Calculations with PBE in VASP were carried out for 12 crystals of space group P-4. The table lists the resulting band gap, mean nearest-neighbour distance and density.

| crystal | band gap (eV) | mean nearest-neighbour distance (Å) | density (g/cm³) |
|---|---|---|---|
| Si3GeO8 | 5.0 | 1.6417 | 2.510 |
| TiSi3O8 | 4.3 | 1.6444 | 2.030 |
| Si3SnO8 | 3.8 | 1.6608 | 2.722 |
| HfSi2SnO8 | 3.6 | 1.6883 | 3.268 |
| NaLiI6O16 | 3.1 | 1.8922 | 4.463 |
| AlGa3As4N8 | 0.0 | 1.9280 | 5.216 |
| Al4Ga3InN8 | 2.3 | 1.9346 | 4.846 |
| Pd8PI | 0.0 | 2.4088 | 10.117 |
| InTlCu2Se2S2 | 0.0 | 2.4232 | 5.726 |
| Pt8PI | 0.0 | 2.4380 | 16.938 |
| Na6AsPSe8 | 0.7 | 2.5706 | 3.569 |
| Pd8SbI | 0.0 | 2.6085 | 10.323 |

The 5 crystals that contain oxygen had a mean band gap of 4.0 eV, the others one of 0.4 eV. A higher density mostly went together with a smaller band gap. The trend did not hold for Si3GeO8 compared with TiSi3O8. Although Si3GeO8 had the higher density (2.510 g/cm³ versus 2.030 g/cm³), its band gap (5.0 eV) was larger than that of TiSi3O8 (4.3 eV). With PBE, calculated volumes were usually somewhat above measured ones, and densities correspondingly somewhat below.